**Point defects in crystals that contain oxygen: maximum atomic spin moment and gap between filled and empty levels**

We calculated the maximum atomic spin moment and gap between filled and empty levels of 16 point defects in crystals that contain oxygen with HISS, using the unnamed code, and collected the results in the table below. Before these calculations, all structures were relaxed with r2SCAN.

| crystal | crystal structure | defect | max. spin moment of an atom (μB) | gap between filled and empty levels (eV) |
|---|---|---|---|---|
| SrO2 | Cmcm | Y-doped, cell of 36 atoms | 0.51 | 4.05 |
| SrSiO3 | C2/c | B-doped, cell of 30 atoms | 0.38 | 3.26 |
| GeO2 | Pbcn | B-doped, cell of 24 atoms | 0.72 | 2.91 |
| Ta2O5 | Cmmm | C-doped, cell of 28 atoms | 1.13 | 2.87 |
| Ni2SiO4 | spinel | F-doped, cell of 28 atoms | 1.78 | 2.58 |
| SiO2 | P4_12_12 | Pt-doped, cell of 24 atoms | 0.95 | 2.38 |
| Nb2Cu3O8 | P-1 | Ti-doped, cell of 26 atoms | 0.80 | 2.09 |
| LiRuBi2O6 | P2_1/c | Bi-on-Li antisite, cell of 40 atoms | 1.87 | 1.41 |
| Ba2LaRuO6 | R-3 | Cl-doped, cell of 30 atoms | 2.02 | 1.30 |
| TiO2 | P4_2/mnm | Sr-doped, cell of 48 atoms | 0.81 | 0.67 |
| Ti3PbO7 | P2_1/m | In-doped, cell of 44 atoms | 0.34 | 0.43 |
| GeNi2O4 | spinel | Cr-doped, cell of 28 atoms | 3.29 | 0.29 |
| ScNbO4 | P2/c | Sn-doped, cell of 48 atoms | 0.40 | 0.24 |
| Li6PBrO5 | F-43m | P vacancy, cell of 51 atoms | 1.19 | 0.00 |
| SrTiO3 | I4/mcm | As-doped, cell of 40 atoms | 0.46 | 0.00 |
| NiMoO4 | P2/c | Cr-doped, cell of 24 atoms | 2.58 | 0.00 |

If we take only the 3 crystals that contain silicon, the mean gap between filled and empty levels is 2.74 eV. For the rest it is 1.25 eV. In this table there is no clear relation between the gap between filled and empty levels and the maximum atomic spin moment.